Listed below are 15 crystals that contain lead. Their formation energy and volume per atom were calculated in UPET with PET-MAD-S 1.6. Unlike the other columns, mean atomic mass follows directly from the formula. The calculations leave open whether every crystal here can be made. Some are known only on paper.

| crystal | formation energy (eV/atom) | mean atomic mass (u) | volume per atom (Å³) |
|---|---|---|---|
| MgPbS2 (Pmmn) | -1.14 | 73.91 | 22.345 |
| CdPbTeS (R3m) | -0.56 | 119.82 | 27.219 |
| SnPb5TeSe5 (P3m1) | -0.61 | 139.76 | 30.164 |
| Cu4PbP10 (R3m) | -0.18 | 51.41 | 18.700 |
| HgPb5Te3S3 (P3m1) | -0.35 | 142.96 | 38.670 |
| Sn3Pb4Se2S5 (R3m) | -0.58 | 107.37 | 26.683 |
| SnPbSeS (P4/mmm) | -0.53 | 109.24 | 27.238 |
| Ca3Hf3Pb2C2 (P-4m2) | -0.36 | 109.41 | 21.058 |
| Si2Ge3Pb (C222) | 0.15 | 80.21 | 24.453 |
| CdPbH4 (P4/mmm) | 0.47 | 53.94 | 12.312 |
| AlPb3 (Cu3Au type) | 0.23 | 162.15 | 28.751 |
| La2CdPd4Pb (P-3m1) | -0.75 | 127.89 | 22.152 |
| Mg2Pb (antifluorite) | -0.17 | 85.27 | 26.674 |
| LiPbN (P4_2/mmc) | 0.16 | 76.05 | 16.888 |
| AgPbAsS3 (P2_1/c) | -0.37 | 81.03 | 23.970 |

Volume per atom and mean atomic mass tend to rise together in this table. For Sn3Pb4Se2S5 the volume per atom is larger than for La2CdPd4Pb (26.683 Å³, 22.152 Å³), but the mean atomic mass is lower (107.37 u, 127.89 u). Volume per atom ranges from 12.312 Å³ for CdPbH4 to 38.670 Å³ for HgPb5Te3S3. MgPbS2 and La2CdPd4Pb have nearly the same volume per atom (22.345 Å³, 22.152 Å³) but clearly different mean atomic mass (73.91 u, 127.89 u).